This page collects the work function and density of states near the Fermi level of 6 films with (110) faces, as calculated with PBE+D2 in Quantum ESPRESSO. The crystal structures were relaxed beforehand with PBEsol.

| crystal | crystal structure | film | work function (eV) | DOS within 0.2 eV of the Fermi level (states/eV per atom) |
|---|---|---|---|---|
| MoSiGe(110) | I4mm | 6.9 Å | 4.19 | 0.71 |
| CrN(110) | rock salt | 4.3 Å | 4.55 | 0.71 |
| LiAg2Sn(110) | Heusler | 6.9 Å | 4.17 | 0.40 |
| FeCo(110) | CsCl type | 9.9 Å | 4.92 | 0.61 |
| Al4Ni(110) | I4/m | 17.3 Å | 4.36 | 0.48 |
| ScN(110) | rock salt | 11.1 Å | 3.14 | 0.06 |

Broadly speaking, crystals whose density of states near the Fermi level is higher mostly have a larger work function too. This does not hold for MoSiGe(110) and FeCo(110). The density of states near the Fermi level of MoSiGe(110) is higher (0.71 states/eV per atom against 0.61 states/eV per atom), but its work function of 4.19 eV is smaller than the 4.92 eV of FeCo(110).